For 11 point defects in crystals that contain selenium, the maximum gap near the Fermi level, change in volume per atom and distance to the site's neighbours were obtained from rVV10 calculations carried out in the unnamed code, and the results are compiled below.

\begin{tabular}{lrrrrr}
\hline
crystal & crystal structure & defect & max. gap near the Fermi level (eV) & change in volume (\%) & mean distance to neighbours (Å) \\
\hline
Ge4TeSe2S & Pm & Al-doped, cell of 32 atoms & 0.445 & -0.892 & 2.3037 \\
WTeSe & P6\_3mc & As-doped, cell of 24 atoms & 0.476 & -0.485 & 2.5635 \\
Ge2SnPbSe4 & Pm & Ga-doped, +2.25\% biaxial strain in the (001) plane, cell of 32 atoms & 0.757 & -0.136 & 2.7938 \\
Bi4Se3S3 & Pm & Si-doped, cell of 40 atoms & 0.954 & 1.087 & 2.8657 \\
WMo3Te7Se & P3m1 & 4.76\% Sb & 0.535 & -0.481 & 2.8109 \\
InSe & R3m & 7.14\% Ir & 0.342 & -3.823 & 2.6582 \\
HfSe2 & CdI2 type & 25\% Te & 0.707 & 3.514 & 2.8164 \\
W2Mo2Te5Se2S & Cm & P-doped, cell of 24 atoms & 0.320 & -1.376 & 2.4342 \\
HgSe & P3\_221 & Ge-doped, cell of 24 atoms & 0.353 & -1.655 & 2.7346 \\
GeSe & Pnma & Bi-doped, cell of 32 atoms & 0.510 & 1.030 & 2.8787 \\
SnPbSeS & Pmc2\_1 & 12.5\% Sb & 0.528 & -0.558 & 3.0209 \\
\hline
\end{tabular}

The upper end of the maximum gap near the Fermi level range is occupied by Si-doped Bi4Se3S3 (0.954 eV) and the lower end by P-doped W2Mo2Te5Se2S (0.320 eV). As a general tendency, crystals whose maximum gap near the Fermi level is larger also have a larger change in volume per atom. One counterexample is found in WMo3Te7Se with 4.76% Sb, whose maximum gap near the Fermi level is larger than that of Bi-doped GeSe (0.535 eV against 0.510 eV) while its change in volume per atom is smaller (-0.481 % against 1.030 %).